### Crystals of four elements: density and mean nearest-neighbour distance

Calculated values of density and mean nearest-neighbour distance for 11 crystals of four elements follow. Method: rev-vdW-DF2. Program: VASP 6.6.1. Mean atomic mass is taken from the formula, not from the calculations.

| crystal | structure | density (g/cm³) | mean nearest-neighbour distance (Å) | mean atomic mass (u) |
|---|---|---|---|---|
| InAgH2O2 | Amm2 | 6.078 | 1.431 | 42.78 |
| Ga2B4P3N3 | P3m1 | 3.621 | 1.852 | 26.47 |
| AlGaAu6H12 | R-3m | 7.660 | 1.854 | 64.53 |
| NbCr2MoN2 | P4mm | 8.159 | 2.051 | 53.48 |
| PtW3Se3S5 | P3m1 | 8.275 | 2.456 | 95.32 |
| HfWSeS3 | P3m1 | 7.333 | 2.504 | 89.58 |
| Cd2Si2P3I3 | Cm | 5.003 | 2.596 | 75.46 |
| Ti2W2Te7S | Cm | 7.590 | 2.668 | 115.72 |
| TaWTe3Se | P3m1 | 9.150 | 2.705 | 137.76 |
| AlGe2SbTe5 | P3m1 | 6.053 | 2.911 | 103.56 |
| Cd2Sn2Te3Se | Pmm2 | 6.631 | 2.995 | 115.50 |

- For Cd2Sn2Te3Se the mean nearest-neighbour distance is 2.995 Å, the largest mean nearest-neighbour distance listed. For InAgH2O2 it is 1.431 Å, the smallest mean nearest-neighbour distance listed.
- In most cases, the mean atomic mass is higher where the mean nearest-neighbour distance is larger.
- Cd2Si2P3I3 has a larger mean nearest-neighbour distance than PtW3Se3S5 (2.596 Å against 2.456 Å). Its mean atomic mass is nevertheless lower: 75.46 u against 95.32 u.